Computed band gap and electronic permittivity for crystals that contain oxygen

Below: band gap and electronic permittivity for 7 crystals that contain oxygen, as calculated with LDA in Quantum ESPRESSO. Structures used here came from an earlier relaxation with PBEsol. The mean atomic mass in the table was not calculated in these runs. It follows from the formula.

| crystal | structure | mean atomic mass (u) | band gap (eV) | electronic relative permittivity |
|---|---|---|---|---|
| SiO2 | P4_12_12 | 20.0 | 5.38 | 2.3 |
| SiO2 | I4_1/amd | 20.0 | 6.08 | 3.3 |
| YClO | P4/nmm | 46.8 | 4.81 | 4.4 |
| ZrHfO4 | Cmmm | 55.6 | 3.58 | 4.9 |
| HfO2 | P4_2/nmc | 70.2 | 4.54 | 5.1 |
| ZrHfO4 | P-4m2 | 55.6 | 4.22 | 5.3 |
| SnPbO3 | P4mm | 74.8 | 1.13 | 5.9 |

A higher mean atomic mass tended to go with a smaller band gap in this table. One case ran the other way: HfO2, with the higher mean atomic mass (70.2 u against 55.6 u for ZrHfO4 (Cmmm)), had a band gap of 4.54 eV, larger than the 3.58 eV of ZrHfO4 (Cmmm). The band gap ranged from 1.13 eV for SnPbO3 up to 6.08 eV for SiO2 (I4_1/amd).